# Point defects in crystals that contain silicon: maximum shift of a host atom, defect formation energy and outward shift of the neighbours

This report covers 13 point defects in crystals that contain silicon. Their maximum shift of a host atom, defect formation energy and outward shift of the neighbours were obtained from PBEsol calculations carried out with GPAW 26.7.0.

```
crystal    crystal structure                                                                                          defect  max. shift of a host atom (Å)  defect formation energy (eV)  mean outward shift of neighbours (Å)
Si3SnO8                 Cmmm                                        O vacancy (next to 1 O, 2 Si and 1 Sn), cell of 23 atoms                          0.776                         3.938                                  −0.2
SiGe                     R3m  Ge vacancy (next to 1 Ge and 3 Si), +2.4% biaxial strain in the (0001) plane, cell of 31 atoms                          0.231                         3.598                                  −0.1
Si                      C2/m                                                      Si vacancy (site 1 of 4), cell of 31 atoms                          0.609                         2.847                                  −0.3
HfSi                    Pnma                                                                    Hf vacancy, cell of 31 atoms                          0.119                         1.956                                  −0.1
NaSi2                 P4_132                                                                    Na vacancy, cell of 23 atoms                          0.062                         1.846                                   0.0
Si2Ge5C                 P3m1                                                C-on-Si antisite (site 1 of 2), cell of 32 atoms                          0.302                         1.596                                  −0.3
W2MoSi6                 C222                                       Si vacancy (next to 3 Mo, 5 Si and 2 W), cell of 35 atoms                          0.181                         1.357                                  −0.1
TiCoNiSi6               P3m1                               Co-on-Si antisite (next to 3 Co, 6 Si and 1 Ti), cell of 36 atoms                          0.074                         0.934                                   0.0
SiGeSn2                P-4m2                                                                    Si vacancy, cell of 31 atoms                          0.511                         0.872                                  −0.5
Y2AlSi2                 Immm                     Y-on-Al antisite, +1.5% biaxial strain in the (001) plane, cell of 35 atoms                          0.103                         0.698                                   0.1
SiGe7                   Amm2                                                             Ge-on-Si antisite, cell of 32 atoms                          0.042                         0.030                                   0.0
SiGe2                   C2/m                                     Ge-on-Si antisite (next to 2 Ge and 2 Si), cell of 36 atoms                          0.041                        −0.032                                   0.0
Si7Sn                     Pm                      Si-on-Sn antisite, −1% biaxial strain in the (001) plane, cell of 32 atoms                          0.179                        −0.697                                  −0.2
```

Sorted from the largest maximum shift of a host atom to the smallest maximum shift of a host atom, the list starts with the O vacancy in Si3SnO8 at 0.776 Å and ends with the Ge-on-Si antisite in SiGe2 at 0.041 Å. The outward shift of the neighbours and the maximum shift of a host atom broadly run against each other here. Where the outward shift of the neighbours is larger, the maximum shift of a host atom is mostly smaller. The tendency does not hold for the Y-on-Al antisite in Y2AlSi2 and the Ge-on-Si antisite in SiGe7. The outward shift of the neighbours of the Y-on-Al antisite in Y2AlSi2 is larger, 0.1 Å compared with 0.0 Å, but its maximum shift of a host atom, 0.103 Å, is larger than that of the Ge-on-Si antisite in SiGe7, 0.042 Å. The defect energies are for neutral defects, with atoms exchanged with the pure elements.